### Computed change in volume per atom and substitution energy of arsenic-doped crystals

We calculated change in volume per atom and substitution energy for 12 arsenic-doped crystals with r2SCAN in the unnamed plane-wave code, and the results are collected in the table below.

```
crystal      crystal structure                      defect  change in volume (%)  substitution energy (eV)
Pb3O4                     Pbam  As-doped, cell of 28 atoms                −2.988                      −0.2
Sr2Ni2SiGe                Pmm2  As-doped, cell of 24 atoms                −0.478                      −1.2
Ba5Si3                  P4/ncc  As-doped, cell of 32 atoms                −0.208                      −1.6
Ti2Ta2Si3Ge                 Pm  As-doped, cell of 32 atoms                −0.060                      −0.2
ZrTiPd2Si4                  Pm  As-doped, cell of 32 atoms                 0.661                      −0.2
Co2NiSi6                 P-3m1  As-doped, cell of 36 atoms                 0.829                       1.0
ZnS                        R3m  As-doped, cell of 30 atoms                 0.927                       2.8
BiVO4                   I4_1/a  As-doped, cell of 24 atoms                 1.006                       1.4
CdCu2SiS4               Pmn2_1  As-doped, cell of 32 atoms                 1.156                       1.8
Sr3LaSi8                   R32  As-doped, cell of 24 atoms                 1.258                      −0.3
MnCN2                     R-3m  As-doped, cell of 32 atoms                 5.346                       3.4
CN                        Pnnm  As-doped, cell of 32 atoms                 8.364                       7.2
```

For substitution energy, the range runs from −1.6 eV for As-doped Ba5Si3 up to 7.2 eV for As-doped CN. In most cases a larger change in volume per atom goes along with a higher substitution energy.

The trend breaks for As-doped Sr3LaSi8 and As-doped Co2NiSi6. With 1.258 % against 0.829 %, the change in volume per atom of As-doped Sr3LaSi8 is larger, while its substitution energy of −0.3 eV is lower than the 1.0 eV of As-doped Co2NiSi6. Crystals that contain silicon (7 of them) average −0.1 eV in substitution energy, compared with 2.9 eV for the remainder.

We treat the defects as neutral and take the pure elements as the source and sink for exchanged atoms.